Calculated values of outward shift of the neighbours, maximum shift of a host atom and defect formation energy across point defects in crystals that contain tin

What follows is a table of outward shift of the neighbours, maximum shift of a host atom and defect formation energy for 9 point defects in crystals that contain tin, computed with UPET at the PET-OMat-S level.

```
crystal,crystal structure,defect,mean outward shift of neighbours (Å),max. shift of a host atom (Å),defect formation energy (eV)
CdCu2SnTe4,I-42m,"Cu vacancy, cell of 31 atoms",-0.097,0.1,0.3
ZrSnSe4,Imma,"Se-on-Sn antisite, cell of 24 atoms",-0.080,0.2,1.5
NiCu5Sn2,Pmm2,"Sn vacancy (site 1 of 2), cell of 31 atoms",-0.083,0.2,1.8
Si7Sn,P-43m,"Si-on-Sn antisite, cell of 32 atoms",-0.170,0.2,-0.7
PtSnTeSe2S,–,"Se-on-Pt antisite, sheet, cell of 36 atoms",0.149,0.2,2.0
Ge2SnTe2Se,P3m1,"Ge vacancy (3-fold site), cell of 23 atoms",0.004,0.4,0.4
LiInSnO4,Pmc2_1,"In vacancy, cell of 27 atoms",0.207,1.6,8.4
Si6Ge7Sn,R3m,"Ge vacancy (site 7 of 7), cell of 41 atoms",-0.626,2.1,2.8
Si5Ge8Sn3,Cm,"Ge vacancy (site 5 of 8), cell of 31 atoms",-0.520,2.2,2.2
```

Among the crystals listed, the largest outward shift of the neighbours belongs to the In vacancy in LiInSnO4 (0.207 Å) and the smallest outward shift of the neighbours to the Ge vacancy in Si6Ge7Sn (−0.626 Å). No clear trend connects the maximum shift of a host atom with the outward shift of the neighbours here. The mean outward shift of the neighbours is −0.439 Å among the 3 crystals that contain silicon and 0.017 Å among the rest.

Only neutral defects are included, and their energies are stated for atoms exchanged with the pure elements.